### Minimum optical phonon frequency, maximum zone-centre phonon frequency without LO shift, basal-plane lattice thermal conductivity at 300 K and mean nearest-neighbour distance of crystals that contain arsenic

The table lists the minimum optical phonon frequency, maximum zone-centre phonon frequency without LO shift, basal-plane lattice thermal conductivity at 300 K and mean nearest-neighbour distance of 10 crystals that contain arsenic, calculated with r2SCAN in the unnamed plane-wave code.

```
crystal             min. optical phonon at Γ (cm⁻¹)  max. phonon at Γ, no LO shift (cm⁻¹)  basal-plane lattice thermal conductivity at 300 K (W/(m K))  mean nearest-neighbour distance (Å)
In7Sb3As4 (R3m)                                  22                                 215.4                                                        10.89                               2.6931
Hg2GeSnAs4 (I-4)                                 22                                 248.7                                                         1.15                               2.5278
In6Sb2AsP3 (P3m1)                                26                                 318.2                                                        12.52                               2.6190
Ga7As6P (R3m)                                    37                                 367.0                                                        35.51                               2.4313
AlGaIn2As4 (R3m)                                 40                                 363.7                                                        21.17                               2.5013
AlGa2InAs4 (P3m1)                                43                                 368.7                                                        24.72                               2.4779
Al7As6P (R3m)                                    44                                 447.8                                                        69.32                               2.4379
In2CuAsSe2 (I-4m2)                               46                                 221.2                                                         8.00                               2.5298
GaB2SbAs2 (P3m1)                                 70                                 658.5                                                        58.34                               2.1494
Al3AsP2 (P-4m2)                                  77                                 473.4                                                        57.76                               2.3919
```

Compared pair by pair, the crystal whose mean nearest-neighbour distance is larger usually has the lower maximum zone-centre phonon frequency without LO shift. The tendency does not hold for In6Sb2AsP3 and Hg2GeSnAs4. Although In6Sb2AsP3 has a larger mean nearest-neighbour distance (2.6190 Å against 2.5278 Å), its maximum zone-centre phonon frequency without LO shift of 318.2 cm⁻¹ is higher than the 248.7 cm⁻¹ of Hg2GeSnAs4. Of all entries, In7Sb3As4 has the largest mean nearest-neighbour distance (2.6931 Å) and GaB2SbAs2 the smallest mean nearest-neighbour distance (2.1494 Å).